# Indium-doped crystals: distance to the site's neighbours, maximum gap near the Fermi level and maximum atomic spin moment

For 6 indium-doped crystals, the distance to the site's neighbours, maximum gap near the Fermi level and maximum atomic spin moment were calculated with r2SCAN, using the unnamed plane-wave code, and are listed in the table.

| crystal | crystal structure | defect | mean distance to neighbours (Å) | max. gap near the Fermi level (eV) | max. spin moment of an atom (μB) |
|---|---|---|---|---|---|
| Mg2SiO4 | P-3m1 | In-doped, cell of 42 atoms | 2.036 | 4.83 | 0.2 |
| Si3N4 | P31c | In-doped, cell of 28 atoms | 2.037 | 4.33 | 0.2 |
| SiC | zinc blende | In-doped, cell of 54 atoms | 2.123 | 1.36 | 0.1 |
| MgMoO4 | C2/m | In-doped, cell of 24 atoms | 2.141 | 3.62 | 0.2 |
| GeS2 | Fdd2 | In-doped, cell of 36 atoms | 2.472 | 2.67 | 0.1 |
| CdBr2 | – | In-doped, sheet, cell of 36 atoms | 2.911 | 2.28 | 0.3 |

Among these crystals, In-doped CdBr2 has the largest distance to the site's neighbours (2.911 Å) and In-doped Mg2SiO4 the smallest (2.036 Å). On the whole, the maximum gap near the Fermi level and the distance to the site's neighbours move in opposite directions: a larger maximum gap near the Fermi level mostly goes with a smaller distance to the site's neighbours. One exception is In-doped GeS2. Its maximum gap near the Fermi level of 2.67 eV is larger than the 1.36 eV of In-doped SiC, but its distance to the site's neighbours, 2.472 Å, is larger than that of In-doped SiC, 2.123 Å. The mean distance to the site's neighbours is 2.065 Å among the 3 crystals that contain silicon and 2.508 Å among those that do not.